## Computed values of longitudinal speed of sound, transverse speed of sound, Young's modulus and volume per atom for crystals that contain yttrium

Values of longitudinal speed of sound, transverse speed of sound, Young's modulus and volume per atom are given for 10 crystals that contain yttrium. All were obtained from MACE-MPA-0 calculations performed with MACE.

```json
[
  {"crystal": "YScIn2N4", "structure": "I-4m2", "longitudinal speed of sound (km/s)": 6.63, "transverse speed of sound (km/s)": 3.73, "Young's modulus (GPa)": 234.7, "volume per atom (Å³)": 13.108},
  {"crystal": "YAl3N4", "structure": "Cmmm", "longitudinal speed of sound (km/s)": 9.32, "transverse speed of sound (km/s)": 5.44, "Young's modulus (GPa)": 340.3, "volume per atom (Å³)": 10.135},
  {"crystal": "YTaGe2", "structure": "Pmc2_1", "longitudinal speed of sound (km/s)": 4.89, "transverse speed of sound (km/s)": 2.65, "Young's modulus (GPa)": 162.3, "volume per atom (Å³)": 19.251},
  {"crystal": "Y2O3", "structure": "P-3m1", "longitudinal speed of sound (km/s)": 6.16, "transverse speed of sound (km/s)": 2.94, "Young's modulus (GPa)": 126.7, "volume per atom (Å³)": 13.863},
  {"crystal": "YTlGe", "structure": "Cmcm", "longitudinal speed of sound (km/s)": 3.12, "transverse speed of sound (km/s)": 1.47, "Young's modulus (GPa)": 48.1, "volume per atom (Å³)": 24.764},
  {"crystal": "Y2C3N6", "structure": "C2/m", "longitudinal speed of sound (km/s)": 6.98, "transverse speed of sound (km/s)": 3.48, "Young's modulus (GPa)": 111.9, "volume per atom (Å³)": 12.979},
  {"crystal": "LaYNb2O8", "structure": "P2", "longitudinal speed of sound (km/s)": 6.13, "transverse speed of sound (km/s)": 3.15, "Young's modulus (GPa)": 145.8, "volume per atom (Å³)": 13.437},
  {"crystal": "Y2ZrO5", "structure": "Pnma", "longitudinal speed of sound (km/s)": 6.19, "transverse speed of sound (km/s)": 3.33, "Young's modulus (GPa)": 140.8, "volume per atom (Å³)": 14.812},
  {"crystal": "YScNb2O8", "structure": "P2", "longitudinal speed of sound (km/s)": 5.82, "transverse speed of sound (km/s)": 2.60, "Young's modulus (GPa)": 91.0, "volume per atom (Å³)": 12.650},
  {"crystal": "YSc2Sb3", "structure": "Immm", "longitudinal speed of sound (km/s)": 4.52, "transverse speed of sound (km/s)": 2.62, "Young's modulus (GPa)": 95.3, "volume per atom (Å³)": 27.050}
]
```

YSc2Sb3 has the largest volume per atom in the table, 27.050 Å³. The smallest value, 10.135 Å³, belongs to YAl3N4. In general, the longitudinal speed of sound is lower where the volume per atom is larger. Contrary to this tendency, the longitudinal speed of sound of Y2ZrO5 (6.19 km/s) is higher than that of YScNb2O8 (5.82 km/s), even though the volume per atom of Y2ZrO5 (14.812 Å³) is larger than that of YScNb2O8 (12.650 Å³). Among the crystals, the 3 that contain nitrogen average 12.074 Å³ in volume per atom, against 17.975 Å³ for the remainder.

Such results leave open whether every crystal listed can be synthesized. Several are hypothetical structures.